This section reports the mean nearest-neighbour distance, density and formation energy of 9 crystals of space group Cm that contain tin. The values were computed at the r2SCAN level using VASP 6.6.1.

| crystal | mean nearest-neighbour distance (Å) | density (g/cm³) | formation energy (eV/atom) |
|---|---|---|---|
| Si2GeSnC2 | 2.0207 | 4.95 | 0.29 |
| Si7Sn2C | 2.2362 | 3.68 | 0.26 |
| Si2GeSn | 2.4414 | 4.29 | 0.12 |
| Si3GeSn3 | 2.4788 | 4.63 | 0.11 |
| Si3Ge4Sn | 2.4265 | 4.46 | 0.08 |
| Ge2SnTe3 | 2.8476 | 6.02 | −0.10 |
| Ge2SnSe3 | 2.6555 | 5.51 | −0.24 |
| Ge2SnS3 | 2.5169 | 4.34 | −0.25 |
| Sn2Sb2Se5 | 2.7350 | 5.61 | −0.30 |

The formation energy ranges from −0.30 eV/atom for Sn2Sb2Se5 to 0.29 eV/atom for Si2GeSnC2. In general, the formation energy falls as the mean nearest-neighbour distance rises, though not in every case. Ge2SnTe3 and Ge2SnS3 run against this tendency. Ge2SnTe3 has the larger mean nearest-neighbour distance (2.8476 Å against 2.5169 Å), yet its formation energy is higher (−0.10 eV/atom against −0.25 eV/atom). The series Ge2SnS3 −0.25 eV/atom, Ge2SnSe3 −0.24 eV/atom, Ge2SnTe3 −0.10 eV/atom shows the formation energy increasing steadily as one element moves down its group. The 5 crystals that contain silicon have a mean formation energy of 0.17 eV/atom. For the others, the mean is −0.22 eV/atom.